**Density of states near the Fermi level and net spin moment per atom of crystals of space group Pmm2**

This exercise uses 10 crystals of space group Pmm2. Their density of states near the Fermi level and net spin moment per atom come from calculations with r2SCAN in the unnamed plane-wave code. The crystal structures were relaxed beforehand with PBEsol.

| crystal | DOS within 0.2 eV of the Fermi level (states/eV per atom) | net moment per atom (μB) |
|---|---|---|
| Ni6PtRu | 1.18 | 0.844 |
| CaTiAsBr | 0.35 | 0.496 |
| CoNiPd2 | 0.78 | 0.859 |
| Ba2VCoO6 | 0.21 | 0.321 |
| Ba2VFeO6 | 0.18 | 0.457 |
| Ni6PdPt | 1.35 | 0.677 |
| VSn2SbO6 | 0.21 | 0.081 |
| In2Co3Cu3Bi2 | 0.42 | 0.286 |
| FeNi6Pt | 1.09 | 0.966 |
| In2Co3Pd3Sb2 | 0.55 | 0.321 |

The net spin moment per atom ranges from 0.081 μB for VSn2SbO6 to 0.966 μB for FeNi6Pt. Sort the crystals by density of states near the Fermi level. The net spin moment per atom then mostly grows as well. So a higher density of states near the Fermi level tends to mean a larger net spin moment per atom. Compare In2Co3Cu3Bi2 and Ba2VFeO6. The density of states near the Fermi level is higher for In2Co3Cu3Bi2, 0.42 states/eV per atom against 0.18 states/eV per atom. Still, the net spin moment per atom of In2Co3Cu3Bi2 is smaller, 0.286 μB against 0.457 μB.